Computed transverse speed of sound, elastic constant C33 and bulk modulus for crystals that contain boron

Calculations with PET-OMAD-S in UPET yield the transverse speed of sound, elastic constant C33 and bulk modulus of the 9 crystals that contain boron in the table.

| crystal | structure | transverse speed of sound (km/s) | C33 (GPa) | bulk modulus (GPa) |
|---|---|---|---|---|
| YSc2BN4 | I4/mmm | 4.11 | 647.54 | 159.38 |
| InBSbN | P3m1 | 2.56 | 217.84 | 95.73 |
| BSi2Sb | I-42d | 3.65 | 142.56 | 93.83 |
| BPSe4 | I-4 | 1.96 | 44.58 | 28.32 |
| GaInB2N4 | P3m1 | 3.68 | 612.30 | 215.87 |
| GaB2P3 | P3m1 | 4.15 | 264.36 | 123.10 |
| AlBSbP | R3m | 3.56 | 200.75 | 86.90 |
| MgSc3B8 | P6/mmm | 6.95 | 330.73 | 168.29 |
| Al6GaBP8 | P-42m | 4.31 | 134.22 | 88.60 |

The elastic constant C33 of YSc2BN4, 647.54 GPa, is the highest in the table, and that of BPSe4, 44.58 GPa, is the lowest. A higher elastic constant C33 mostly goes with a higher bulk modulus. The tendency does not hold for YSc2BN4 and GaInB2N4: the elastic constant C33 of YSc2BN4 is higher (647.54 GPa against 612.30 GPa), but its bulk modulus, 159.38 GPa, is lower than that of GaInB2N4, 215.87 GPa. Among the crystals, 3 contain nitrogen. Their mean elastic constant C33 is 492.56 GPa, that of the others 186.20 GPa.

Such calculations leave open whether each crystal here can actually be made, and a few are known only on paper.